# Density of states near the Fermi level, elastic constant C44 and Poisson's ratio of crystals of space group Pm-3m that contain tin, calculated values

Using VASP 6.6.1 with PBEsol, the density of states near the Fermi level, elastic constant C44 and Poisson's ratio were calculated for 7 crystals of space group Pm-3m that contain tin, and the results are collected below. Unlike the other columns, the mean atomic mass is determined by the formula alone.

| crystal | DOS within 0.2 eV of the Fermi level (states/eV per atom) | C44 (GPa) | Poisson's ratio | mean atomic mass (u) |
|---|---|---|---|---|
| CdSn3S4 | 0.2 | 16.11 | 0.309 | 74.6 |
| ZnSn3S4 | 0.2 | 16.05 | 0.309 | 68.7 |
| MgSn3S4 | 0.1 | 19.40 | 0.279 | 63.6 |
| Sc3GeSn | 0.6 | 21.39 | 0.251 | 65.2 |
| Sc3SnN | 0.6 | 81.26 | 0.213 | 53.5 |
| Y3SnC | 0.4 | 59.96 | 0.196 | 79.5 |
| Sc3SnC | 0.5 | 80.25 | 0.184 | 53.1 |

As a rule, though not without exception, the crystals with a higher elastic constant C44 show a lower Poisson's ratio. Sc3SnN and Y3SnC run against this tendency. The elastic constant C44 of Sc3SnN is higher (81.26 GPa against 59.96 GPa), yet its Poisson's ratio is higher (0.213 against 0.196). For the 3 crystals that contain sulfur, the Poisson's ratio averages 0.299. The remaining crystals average 0.211.